The following band gap, lattice parameter a and density values were obtained from GPAW calculations with SCAN. The set comprised 9 crystals of space group P-43m that contain sulfur.

| crystal | band gap (eV) | a (Å) | density (g/cm³) |
|---|---|---|---|
| Be4SeS3 | 3.13 | 4.94 | 2.90 |
| Zn4SeS3 | 2.38 | 5.44 | 4.51 |
| Mg3CdS4 | 3.26 | 5.70 | 2.81 |
| ZnCd3S4 | 1.67 | 5.73 | 4.69 |
| MgCd3S4 | 2.05 | 5.80 | 4.16 |
| Mg4Se3S | 3.39 | 5.87 | 3.01 |
| Cd4SeS3 | 1.29 | 5.92 | 5.00 |
| NbAg3S4 | 1.86 | 6.02 | 4.15 |
| Li3NbS4 | 3.13 | 6.05 | 1.81 |

The highest density in the table belonged to Cd4SeS3, at 5.00 g/cm³, and the lowest to Li3NbS4, at 1.81 g/cm³. As a rule, where the density was higher, the band gap was smaller. The trend did not hold for Mg4Se3S compared with Li3NbS4. Although Mg4Se3S had the higher density (3.01 g/cm³ versus 1.81 g/cm³), its band gap (3.39 eV) was larger than that of Li3NbS4 (3.13 eV).